For 10 crystals of space group P4/mmm, the table gives the band gap and mean nearest-neighbour distance. These values come from calculations with PBE+U, carried out in VASP 6.6.1. The mean atomic mass comes straight from the formula and is not an outcome of the calculations.

| crystal | band gap (eV) | mean atomic mass (u) | mean nearest-neighbour distance (Å) |
|---|---|---|---|
| NaLaZr2O6 | 3.156 | 44.03 | 2.228 |
| BaHf2SnO6 | 3.145 | 70.90 | 2.249 |
| BaZr2SnO6 | 3.023 | 53.45 | 2.268 |
| Ti2SnPb3O9 | 2.358 | 65.34 | 2.164 |
| Ce3ZrO8 | 2.189 | 53.30 | 2.327 |
| BaTiSO2 | 0.903 | 49.85 | 2.320 |
| Eu2TeS | 0.625 | 115.90 | 3.182 |
| EuPd2As2 | 0.000 | 102.93 | 2.730 |
| Ge2TeS | 0.000 | 76.23 | 2.885 |
| KPd2As2 | 0.000 | 80.36 | 2.741 |

On the whole, crystals with a larger band gap have a smaller mean nearest-neighbour distance, though there are exceptions. The tendency does not always hold. For BaHf2SnO6 the band gap is 3.145 eV, for Ti2SnPb3O9 it is 2.358 eV. The mean nearest-neighbour distance of BaHf2SnO6 is 2.249 Å, which is larger than the 2.164 Å of Ti2SnPb3O9. The mean nearest-neighbour distance spans from 2.164 Å for Ti2SnPb3O9 up to 3.182 Å for Eu2TeS.